**Longitudinal speed of sound, elastic constant C33 and elastic constant C11 of crystals that contain oxygen**

The table below lists the longitudinal speed of sound, elastic constant C33 and elastic constant C11 of 9 crystals that contain oxygen, all calculated with PET-OMat-S in UPET 0.3.1.

| crystal | structure | longitudinal speed of sound (km/s) | C33 (GPa) | C11 (GPa) |
|---|---|---|---|---|
| SnO2 | R32 | 3.410 | 80.28 | 28.6 |
| Li3Fe3PdO8 | R-3m | 6.054 | 140.77 | 253.9 |
| Li2CoCuO4 | I-4m2 | 6.649 | 154.69 | 213.5 |
| ScFe2BiO6 | R3 | 5.920 | 177.66 | 261.7 |
| PrMnSO2 | P4/mmm | 5.813 | 222.53 | 206.6 |
| La2AlRuO6 | R-3 | 6.166 | 251.86 | 275.6 |
| LaEuVPO8 | I-4m2 | 5.465 | 263.22 | 167.4 |
| Hf4TiSi2GeO16 | P-4m2 | 6.842 | 428.49 | 371.3 |
| BiVO4 | P-4m2 | 6.229 | 429.58 | 313.6 |

Of all the crystals here, SnO2 has the lowest longitudinal speed of sound, 3.410 km/s, and Hf4TiSi2GeO16 the highest, 6.842 km/s. As a rule, though with exceptions, the elastic constant C11 is higher where the longitudinal speed of sound is higher. This does not hold for Li2CoCuO4 and ScFe2BiO6, though: the longitudinal speed of sound of Li2CoCuO4 is higher (6.649 km/s compared with 5.920 km/s), yet its elastic constant C11 is lower than that of ScFe2BiO6 (213.5 GPa compared with 261.7 GPa).